VASP calculations with SCAN supplied the band gaps of the 11 crystals that contain lutetium tabulated below. Relaxed structures served as input, obtained beforehand with PBEsol. Being fixed by the formula, the mean atomic mass is listed for reference and was not calculated.

| crystal | structure | mean atomic mass (u) | band gap (eV) |
|---|---|---|---|
| LuPt4P2 | P4_2/mnm | 145 | 0.000 |
| Lu2BiP | R-3m | 147 | 0.000 |
| LuPd4P2 | P4_2/mnm | 95 | 0.000 |
| LuTlTe2 | R-3m | 159 | 0.566 |
| Lu2ScInN4 | I-4m2 | 71 | 0.984 |
| LuTlSe2 | R-3m | 134 | 1.190 |
| LuTlS2 | R-3m | 111 | 1.381 |
| LuVO4 | I4_1/a | 48 | 2.844 |
| LaLuAl2O6 | I-42m | 46 | 4.360 |
| Lu2AsPO8 | I-4m2 | 49 | 4.788 |
| LuBO3 | R-3c | 47 | 5.644 |

Down one group of the periodic table, with only one element changed, the band gap falls at each step: LuTlS2 1.381 eV, LuTlSe2 1.190 eV, LuTlTe2 0.566 eV. The band gap and the mean atomic mass mostly move in opposite directions in this table. Against the trend, LuTlTe2 combines a larger band gap than LuPt4P2 (0.566 eV versus 0.000 eV) with a higher mean atomic mass (159 u versus 145 u). Split by whether they contain oxygen, the crystals give mean band gaps of 4.409 eV for the 4 that do and 0.589 eV for the others.